For 7 films that contain nickel, VASP calculations at the PBE level give the work function, mean nearest-neighbour distance and surface energy shown below.

```
crystal        crystal structure   film  work function (eV)  mean nearest-neighbour distance (Å)  surface energy (J/m²)
TaNi3(100)                  Pmmn  4.3 Å                 4.9                                 2.45                    2.2
Al2NiPt(110)                Pmmm  8.5 Å                 4.8                                 2.51                    1.2
AlCo2Ni(100)              I4/mmm  3.6 Å                 4.5                                 2.38                    2.1
BaNi2P2(101)              I4/mmm  3.8 Å                 4.3                                 2.36                    0.7
NiAg(11-20)              WC type  8.2 Å                 4.2                                 2.50                    1.0
In2Ni(101)                I4/mcm  6.3 Å                 4.2                                 2.62                    0.7
SrNi2As2(100)             I4/mmm  6.2 Å                 3.8                                 2.49                    0.9
```

Of all entries, TaNi3(100) has the largest work function (4.9 eV) and SrNi2As2(100) the smallest (3.8 eV). Crystals with a larger work function mostly have a higher surface energy as well. Against this tendency, the work function of BaNi2P2(101) exceeds that of NiAg(11-20) (4.3 eV against 4.2 eV), while its surface energy is lower: 0.7 J/m² against 1.0 J/m².